## On the ionisation energy, minimum direct gap and electron affinity of films that contain oxygen

The following table gives calculated values of the ionisation energy, minimum direct gap and electron affinity for 9 films that contain oxygen. All calculations were carried out with HSEsol in the unnamed plane-wave code. All structures used here had first been relaxed with r2SCAN.

```json
[
  {"crystal": "ThSiO4(110)", "crystal structure": "I4_1/amd", "film": "12.6 Å", "ionisation energy (eV)": 8.13, "minimum direct gap (eV)": 5.8, "electron affinity (eV)": 2.29},
  {"crystal": "MgTiO3(0001)", "crystal structure": "R-3", "film": "9.2 Å", "ionisation energy (eV)": 6.83, "minimum direct gap (eV)": 5.4, "electron affinity (eV)": 1.50},
  {"crystal": "TiZnO3(0001)", "crystal structure": "R-3", "film": "9.2 Å", "ionisation energy (eV)": 7.46, "minimum direct gap (eV)": 5.0, "electron affinity (eV)": 2.59},
  {"crystal": "NaIO4(001)", "crystal structure": "I4_1/a", "film": "8.5 Å", "ionisation energy (eV)": 9.60, "minimum direct gap (eV)": 4.2, "electron affinity (eV)": 5.45},
  {"crystal": "LiNbO3(001)", "crystal structure": "C2/c", "film": "9.8 Å", "ionisation energy (eV)": 7.26, "minimum direct gap (eV)": 4.1, "electron affinity (eV)": 3.11},
  {"crystal": "Mg3Zn2CdO6(10-10)", "crystal structure": "P31m", "film": "14.9 Å", "ionisation energy (eV)": 6.86, "minimum direct gap (eV)": 3.1, "electron affinity (eV)": 3.73},
  {"crystal": "TaVO5(010)", "crystal structure": "P2_1/m", "film": "9.3 Å", "ionisation energy (eV)": 7.45, "minimum direct gap (eV)": 2.7, "electron affinity (eV)": 4.78},
  {"crystal": "CdO(001)", "crystal structure": "P4_2/mnm", "film": "7.2 Å", "ionisation energy (eV)": 6.60, "minimum direct gap (eV)": 1.8, "electron affinity (eV)": 4.83},
  {"crystal": "MgZn4O5(100)", "crystal structure": "C2/m", "film": "4.3 Å", "ionisation energy (eV)": 5.84, "minimum direct gap (eV)": 1.1, "electron affinity (eV)": 4.70}
]
```

The electron affinity ranged from 1.50 eV for MgTiO3(0001) to 5.45 eV for NaIO4(001). As a tendency, the minimum direct gap decreased across the table as the electron affinity increased. This did not hold for NaIO4(001) and MgZn4O5(100). The electron affinity of NaIO4(001) was larger (5.45 eV against 4.70 eV), while its minimum direct gap was larger (4.2 eV against 1.1 eV).